This table collects calculated values for 6 crystals of space group P4/nbm. The properties shown are lattice parameter a and minimum direct gap, and every value comes from PBE calculations in VASP.

| crystal | a (Å) | minimum direct gap (eV) |
|---|---|---|
| ZrTiO4 | 5.1289 | 2.9 |
| ZrHfO4 | 5.1344 | 3.9 |
| ZrGeO4 | 5.1763 | 3.5 |
| ZrTiS4 | 6.2957 | 0.3 |
| ZrHfS4 | 6.3261 | 0.8 |
| ZrHfSe4 | 6.6631 | 0.4 |

The lattice parameter a spans a range from 5.1289 Å for ZrTiO4 up to 6.6631 Å for ZrHfSe4. These are the smallest and largest values in the table. As a rule, crystals with a larger minimum direct gap have a smaller lattice parameter a, though the rule does not hold in every case. One exception is given by ZrHfO4 and ZrTiO4, with values of minimum direct gap of 3.9 eV and 2.9 eV and values of lattice parameter a of 5.1344 Å and 5.1289 Å. Here the crystal with the larger minimum direct gap, ZrHfO4, has the larger lattice parameter a. If we pick out the 3 crystals that contain oxygen, their mean lattice parameter a comes to 5.1465 Å. The others have a mean lattice parameter a of 6.4283 Å. A simple series shows a clear trend. In ZrHfO4 5.1344 Å, ZrHfS4 6.3261 Å, ZrHfSe4 6.6631 Å, one element is replaced by the next one down its group, and each replacement raises the lattice parameter a.